## Films with (001) faces: surface energy relative to the bulk and H2, band gap and electron affinity

For 6 films with (001) faces, surface energy relative to the bulk and H2, band gap and electron affinity were calculated with PBE using GPAW and are tabulated below.

| crystal | crystal structure | film | surface energy against bulk and H2 (J/m²) | band gap (eV) | electron affinity (eV) |
|---|---|---|---|---|---|
| Si(001) | diamond | 9.6 Å, H-capped | 0.47 | 1.324 | 3.785 |
| SiSn(001) | Pmma | 12.2 Å, H-capped | 0.84 | 0.300 | 4.152 |
| SiGe2(001) | Cmcm | 6.6 Å, H-capped | 0.22 | 0.798 | 3.801 |
| Ge(001) | diamond | 7.2 Å, H-capped | 0.60 | 1.365 | 3.646 |
| Si2Ge(001) | C2/m | 22.5 Å, H-capped | 0.37 | 0.543 | 3.817 |
| SiGe(001) | Pmma | 5.6 Å, H-capped | 0.68 | 1.875 | 3.383 |

Ranking by electron affinity reverses the ranking by band gap without exception. The electron affinity ranges from 3.383 eV for SiGe(001) to 4.152 eV for SiSn(001).